# Maximum gap near the Fermi level, distance to the site's neighbours and change in volume per atom of lead-doped crystals

Here 12 lead-doped crystals appear with their maximum gap near the Fermi level, distance to the site's neighbours and change in volume per atom, each computed with r2SCAN+rVV10 using the unnamed code.

\begin{tabular}{lrrrrr}
\hline
crystal & crystal structure & defect & max. gap near the Fermi level (eV) & mean distance to neighbours (Å) & change in volume (\%) \\
\hline
GeBi4Te7 & P-3m1 & Pb-doped, cell of 36 atoms & 0.630 & 3.2108 & -0.599 \\
AlAgO2 & P6\_3/mmc & Pb-doped, cell of 32 atoms & 0.692 & 2.2929 & 1.903 \\
LiH & rock salt & Pb-doped, cell of 54 atoms & 2.068 & 2.3128 & 7.373 \\
KSbO3 & R-3 & Pb-doped, cell of 40 atoms & 3.253 & 2.7103 & 1.563 \\
Cu2ZnSnS4 & I-42m & Pb-doped, cell of 40 atoms & 0.279 & 2.7744 & 4.175 \\
Ga2S3 & Cc & Pb-doped, cell of 30 atoms & 1.353 & 2.6780 & 3.378 \\
SbI3 & R-3 & Pb-doped, −0.5\% biaxial strain in the (0001) plane, cell of 32 atoms & 2.265 & 3.1649 & 0.048 \\
GeO2 & P4\_2/mnm & Pb-doped, cell of 24 atoms & 1.785 & 2.0831 & 6.021 \\
Sr2NbAlO6 & Fm-3m & Pb-doped, cell of 40 atoms & 2.082 & 2.1692 & 5.502 \\
ZnS & zinc blende & Pb-doped, cell of 32 atoms & 1.914 & 2.7487 & 3.889 \\
HgO & P3\_221 & Pb-doped, cell of 24 atoms & 1.183 & 2.4440 & 0.441 \\
BN & P6\_3/mmc & Pb-doped, cell of 48 atoms & 3.340 & 2.2270 & 30.315 \\
\hline
\end{tabular}

Pb-doped BN has the largest change in volume per atom in the table, 30.315 %, and Pb-doped GeBi4Te7 the smallest, -0.599 %. The table shows a tendency for the change in volume per atom to decrease as the distance to the site's neighbours increases. Pb-doped Cu2ZnSnS4 and Pb-doped HgO go against this tendency: Pb-doped Cu2ZnSnS4 has the larger distance to the site's neighbours (2.7744 Å against 2.4440 Å), yet its change in volume per atom is larger (4.175 % against 0.441 %).